# Crystals of space group P-3m1: volume per atom, formation energy and density of states near the Fermi level

We look at 17 crystals of space group P-3m1. The table gives their volume per atom, formation energy and density of states near the Fermi level. The values were calculated in VASP 6.6.1 with optB86b-vdW.

```
crystal,volume per atom (Å³),formation energy (eV/atom),DOS within 0.2 eV of the Fermi level (states/eV per atom)
Hf2TaC3,11.9,-0.983,0.23
PdPtSn2,20.3,-0.572,0.42
Zr3C2N,12.7,-1.365,0.18
CuPtSn2,19.7,-0.346,0.37
AgPtSn2,21.8,-0.309,0.39
AuPtSn2,21.6,-0.382,0.46
Hf3C2N,12.1,-1.436,0.16
SrSi2Sn2,26.7,-0.147,0.26
NiPtSn2,18.8,-0.470,0.44
ZrTa,20.2,0.245,1.55
NiPdSn2,18.6,-0.412,0.50
AgPdSn2,21.5,-0.270,0.37
Y3Mg2Sn,26.1,-0.375,0.73
SrAl2Si2,22.5,-0.341,0.13
GaTlTeSe,30.3,-0.193,0.14
TaNb2C3,11.2,-0.676,0.33
Ti3C2N,9.9,-1.316,0.24
```

The volume per atom ranges from 9.9 Å³ for Ti3C2N to 30.3 Å³ for GaTlTeSe. There is a trend. A larger volume per atom tends to go with a higher formation energy. Compare Y3Mg2Sn and ZrTa. The volume per atom is larger for Y3Mg2Sn, 26.1 Å³ against 20.2 Å³. Still, the formation energy of Y3Mg2Sn is lower, -0.375 eV/atom against 0.245 eV/atom.